Calculated density and volume per atom of crystals that contain lead

For 11 crystals that contain lead, the density and volume per atom were calculated with r2SCAN in VASP 6.6.1. The results follow.

```
crystal,structure,density (g/cm³),volume per atom (Å³)
SrZr2PbO6,Cmmm,6.8,14.1
Ti4ZnPbC2,P-6m2,6.9,14.7
GePbC2,P3m1,8.2,15.4
Ba3Ta2PbO9,P6_3/mmc,7.4,16.9
Na4PbO3,Cc,4.2,17.1
Cd7Pb,P4/mmm,8.9,23.2
Ca6PbBiN2,Fm-3m,4.8,23.5
Ge3Sn2Pb4C3,P3m1,7.7,23.7
BaPtPb,P2_13,9.3,32.1
ZnPbTe2,P-4m2,5.9,37.0
Cs2PbPBr,Cmmm,4.4,43.6
```

At the two ends of the range in density stand BaPtPb, with 9.3 g/cm³, and Na4PbO3, with 4.2 g/cm³. Sorting by density gives no consistent order in volume per atom. In g/cm³, the density is 1.6605 times the mean atomic mass in u divided by the volume per atom in Å³. Calculations of this kind do not show whether all of these crystals can be made. Some exist only on paper.